Listed are 11 films with (10-11) faces with their work function, density of states near the Fermi level and mean nearest-neighbour distance, as calculated in GPAW 26.7.0 with PBEsol.

```
crystal         crystal structure                     film  work function (eV)  DOS within 0.2 eV of the Fermi level (states/eV per atom)  mean nearest-neighbour distance (Å)
MnAl2B6(10-11)                  –  12 Å, Mn at the surface                 4.8                                                      0.301                               1.8976
AlB2(10-11)                     –  12 Å, Al at the surface                 4.6                                                      0.111                               1.9064
ScB2(10-11)                P6/mmm                   10.7 Å                 3.8                                                      0.350                               1.9825
GeP3(10-11)                  R-3m                   10.3 Å                 4.5                                                      0.270                               2.2836
HfCu2P2(10-11)              P-3m1                    8.6 Å                 5.3                                                      0.438                               2.3255
Y2C(10-11)                   R-3m                   12.2 Å                 2.7                                                      0.987                               2.3851
PtTe(10-11)                  R-3m                   13.5 Å                 4.8                                                      0.543                               2.5672
Al(10-11)                    R-3m                    5.8 Å                 4.4                                                      0.659                               2.6229
Re(10-11)                     hcp                   10.5 Å                 5.1                                                      0.968                               2.6493
Ge(10-11)                P6_3/mmc                    9.3 Å                 4.4                                                      0.424                               2.7908
Y(10-11)                      hcp                    8.2 Å                 3.2                                                      2.219                               3.3956
```

The mean nearest-neighbour distance ranged from 1.8976 Å for MnAl2B6(10-11) to 3.3956 Å for Y(10-11). On the whole, a larger mean nearest-neighbour distance went with a higher density of states near the Fermi level in this table. Against this tendency, Ge(10-11) had a larger mean nearest-neighbour distance than Y2C(10-11) (2.7908 Å and 2.3851 Å) but a lower density of states near the Fermi level (0.424 states/eV per atom and 0.987 states/eV per atom).